Below are calculated distance to the site's neighbours, change in volume per atom and maximum gap near the Fermi level for 7 point defects in crystals that contain selenium. The values come from r2SCAN+D4 calculations run in VASP 6.6.1.

| crystal | crystal structure | defect | mean distance to neighbours (Å) | change in volume (%) | max. gap near the Fermi level (eV) |
|---|---|---|---|---|---|
| BiSbTe2Se | R3m | 25% As | 2.99 | -2.22 | 0.35 |
| Cd4Te3Se | Amm2 | 25% Ga | 2.73 | -1.29 | 0.41 |
| Ga4Te2SeS | P3m1 | Sb-doped, cell of 32 atoms | 2.61 | 1.28 | 0.44 |
| Bi2Sb2Te5Se | Cm | S-doped, cell of 30 atoms | 2.75 | -1.27 | 0.62 |
| Bi2Te2Se | P2/m | 12.5% I | 3.36 | 1.50 | 0.67 |
| ZnCdSe2 | P3m1 | 25% Cl | 2.59 | 4.13 | 0.70 |
| Mg3Se2S | P-3m1 | 8.33% Al | 2.66 | -0.08 | 1.30 |

In the table, BiSbTe2Se with 25% As has the smallest maximum gap near the Fermi level, 0.35 eV, and Mg3Se2S with 8.33% Al the largest, 1.30 eV. Crystals with a larger maximum gap near the Fermi level tend to have a larger change in volume per atom as well. Compare Mg3Se2S with 8.33% Al and Bi2Te2Se with 12.5% I: maximum gap near the Fermi level 1.30 eV and 0.67 eV, change in volume per atom -0.08 % and 1.50 %. Despite the larger maximum gap near the Fermi level, Mg3Se2S with 8.33% Al has the smaller change in volume per atom.